This table holds calculated band gaps for 20 crystals of space group Cc. The method was LDA, run in VASP. Mean atomic mass depends only on the formula. It is not a result of the calculations.

<table>
<tr><th>crystal</th><th>band gap (eV)</th><th>mean atomic mass (u)</th></tr>
<tr><td>Li2SiGeO5</td><td>4.22</td><td>22</td></tr>
<tr><td>TiSnO4</td><td>3.89</td><td>38</td></tr>
<tr><td>Ga2O3</td><td>2.52</td><td>37</td></tr>
<tr><td>Zn3SeS2</td><td>1.80</td><td>57</td></tr>
<tr><td>GeSeS</td><td>1.44</td><td>61</td></tr>
<tr><td>AlGa2P3</td><td>1.42</td><td>43</td></tr>
<tr><td>Ga2InP3</td><td>1.36</td><td>58</td></tr>
<tr><td>Al2Te3</td><td>1.15</td><td>87</td></tr>
<tr><td>MgCd2Se3</td><td>1.11</td><td>81</td></tr>
<tr><td>Ga2Se3</td><td>0.91</td><td>75</td></tr>
<tr><td>ZnCdSb3I</td><td>0.88</td><td>112</td></tr>
<tr><td>SrSeS</td><td>0.77</td><td>66</td></tr>
<tr><td>Ga3AlAs4</td><td>0.75</td><td>67</td></tr>
<tr><td>ZnCd2Se3</td><td>0.63</td><td>88</td></tr>
<tr><td>In2Te3</td><td>0.37</td><td>122</td></tr>
<tr><td>Cu2GeS3</td><td>0.20</td><td>49</td></tr>
<tr><td>Au2GeS3</td><td>0.18</td><td>94</td></tr>
<tr><td>Pd4Ge2SnPb</td><td>0.00</td><td>112</td></tr>
<tr><td>PdPtSi2</td><td>0.00</td><td>89</td></tr>
<tr><td>Cu2SnS3</td><td>0.00</td><td>57</td></tr>
</table>

The mean atomic mass tends to fall as the band gap rises. It is mostly lower where the band gap is larger. Check Al2Te3 and Cu2GeS3 for yourself. Al2Te3 has the larger band gap (1.15 eV, against 0.20 eV for Cu2GeS3), yet its mean atomic mass (87 u) is higher than that of Cu2GeS3 (49 u). 3 crystals in the table contain oxygen. Their mean band gap is 3.54 eV. The others average 0.76 eV.

Band gaps calculated with LDA are usually smaller than measured ones.